**The Fermi velocity and density of states near the Fermi level of crystals that contain tin, calculated**

For 7 crystals that contain tin, the table shows Fermi velocity and density of states near the Fermi level. These are results of LAK calculations run in VASP 6.6.1. The structures used here were relaxed in advance at the PBE level. Mean atomic mass is not a calculated result. It follows from the formula.

| crystal | structure | mean Fermi velocity (×10⁵ m/s) | DOS within 0.2 eV of the Fermi level (states/eV per atom) | mean atomic mass (u) |
|---|---|---|---|---|
| SiSnPbC | P3m1 | 7.574 | 0.3 | 91.5 |
| LiZnSn2 | P-3m1 | 10.129 | 0.3 | 77.4 |
| VSnPbC | Pmm2 | 3.316 | 0.5 | 97.2 |
| TaSnPbC | Pmm2 | 5.562 | 0.3 | 129.7 |
| Li2CuSn | Heusler | 10.939 | 0.3 | 49.0 |
| ZrVSnC | Pmm2 | 3.218 | 0.6 | 68.2 |
| SnPbBiSb | R3m | 6.863 | 0.4 | 164.2 |

On the whole, the density of states near the Fermi level is lower where the Fermi velocity is higher. One exception: SnPbBiSb has a higher Fermi velocity than TaSnPbC, 6.863 ×10⁵ m/s against 5.562 ×10⁵ m/s, but a higher density of states near the Fermi level, 0.4 states/eV per atom against 0.3 states/eV per atom. Of the crystals listed, Li2CuSn has the highest Fermi velocity (10.939 ×10⁵ m/s). The lowest belongs to ZrVSnC (3.218 ×10⁵ m/s). Among the crystals, the 4 that contain carbon average 4.918 ×10⁵ m/s in Fermi velocity. The others average 9.310 ×10⁵ m/s.